### Elastic constant C44 and volume per atom across crystals of four elements

For 12 crystals of four elements, elastic constant C44 and volume per atom were calculated with PET-OMAD-S using UPET 0.3.1. The results are tabulated below.

| crystal | structure | C44 (GPa) | volume per atom (Å³) |
|---|---|---|---|
| Pt2PbTeS2 | P-4m2 | 5 | 23.9 |
| Na2LiCuSe2 | P-6m2 | 16 | 19.7 |
| CdSiSbP | R3m | 17 | 25.0 |
| Ba2CaWO6 | I4/m | 34 | 14.6 |
| TaSi3Ge3C | P3m1 | 36 | 18.5 |
| Y6GaPbB2 | P4/mmm | 41 | 24.3 |
| YSc2BN4 | I4/mmm | 42 | 11.3 |
| YSc3In3N7 | R3m | 91 | 12.2 |
| HfTaNb2C4 | I-4m2 | 113 | 11.3 |
| Hf5NbAl2C4 | P3m1 | 115 | 14.7 |
| TiAlWC | P-6m2 | 128 | 13.2 |
| ZrNb2CN2 | P3m1 | 172 | 11.1 |

A larger volume per atom generally goes with a lower elastic constant C44 in this set. Against this tendency, Hf5NbAl2C4 has a larger volume per atom than YSc2BN4 (14.7 Å³ against 11.3 Å³) and still a higher elastic constant C44 (115 GPa against 42 GPa). The volume per atom of Ba2CaWO6 (14.6 Å³) is close to that of Hf5NbAl2C4 (14.7 Å³), yet their elastic constant C44 differs clearly, 34 GPa against 115 GPa. The calculations do not establish that these crystals can all be made. Some have never existed outside of paper.